r2SCAN calculations performed in the unnamed code provide the gap between filled and empty levels, defect formation energy and outward shift of the neighbours of the 7 lead vacancies in crystals that contain oxygen collected here.

| crystal | crystal structure | defect | gap between filled and empty levels (eV) | defect formation energy (eV) | mean outward shift of neighbours (Å) |
|---|---|---|---|---|---|
| PbTiO3 | P4mm | Pb vacancy, +2% biaxial strain in the (001) plane, cell of 39 atoms | 0.000 | 5.105 | 0.08 |
| ScNbPb2O6 | Amm2 | Pb vacancy, cell of 29 atoms | 0.000 | 5.089 | 0.27 |
| PbO2 | Pbcn | Pb vacancy, cell of 23 atoms | 0.110 | 9.695 | 0.05 |
| MoPbO4 | I4_1/a | Pb vacancy, cell of 23 atoms | 0.793 | 5.862 | 0.23 |
| Ti2SnPb3O9 | Cm | Pb vacancy (3-fold site), cell of 44 atoms | 0.824 | 4.498 | 0.14 |
| ScTaPb2O6 | Amm2 | Pb vacancy, cell of 29 atoms | 0.956 | 4.435 | 0.24 |
| CrPb2O5 | C2/m | Pb vacancy (3-fold site), cell of 31 atoms | 1.490 | 4.246 | 0.42 |

A higher defect formation energy is, for most entries, accompanied by a smaller outward shift of the neighbours. Compared with the Pb vacancy in Ti2SnPb3O9, the Pb vacancy in ScNbPb2O6 combines a higher defect formation energy (5.089 eV versus 4.498 eV) with a larger outward shift of the neighbours (0.27 Å versus 0.14 Å), contrary to the tendency stated above. The Pb vacancy in PbO2 and the Pb vacancy in CrPb2O5 mark the two ends of the defect formation energy range, at 9.695 eV and 4.246 eV respectively.

The pure elements serve as the reference for the exchanged atoms, and all defects are neutral.